This table gives band gaps for 11 crystals of 5 elements. They were computed in GPAW at the HSE06@PBE level. All calculations use crystal structures relaxed previously with PBE+D3(BJ). The mean atomic mass is taken from the formula rather than from the calculations.

```
crystal        structure  mean atomic mass (u)  band gap (eV)
Bi4Sb4Te5Se6S         Pm                123.34           0.42
Sb4TeSeS2I4           Pm                105.44           1.65
BiSb3TeSe2S3          Cm                 95.60           0.41
Ga3In9Te2Se9S       P31m                 93.36           0.81
WMo3Te2Se3S3          Pm                 88.33           1.10
Cd2Bi2BrClO4          Pm                 82.21           3.75
WMo3Te2SeS5           Pm                 80.51           0.96
KYTaBiO6            P4mm                 61.39           3.15
Al3Ga2InSe4S2         Cm                 59.60           1.90
As4Se2S2BrCl3         Pm                 59.00           1.91
KYTaInO6            P4mm                 51.98           3.91
```

Where the mean atomic mass is higher, the band gap is mostly smaller. Cd2Bi2BrClO4 and Al3Ga2InSe4S2 go against this tendency. The mean atomic mass of Cd2Bi2BrClO4 is higher (82.21 u against 59.60 u), yet its band gap is larger: 3.75 eV against 1.90 eV. Splitting the table gives a mean band gap of 1.15 eV for the 8 crystals that contain selenium and 3.60 eV for all others. KYTaInO6 has the largest band gap, 3.91 eV, while BiSb3TeSe2S3 has the smallest, 0.41 eV.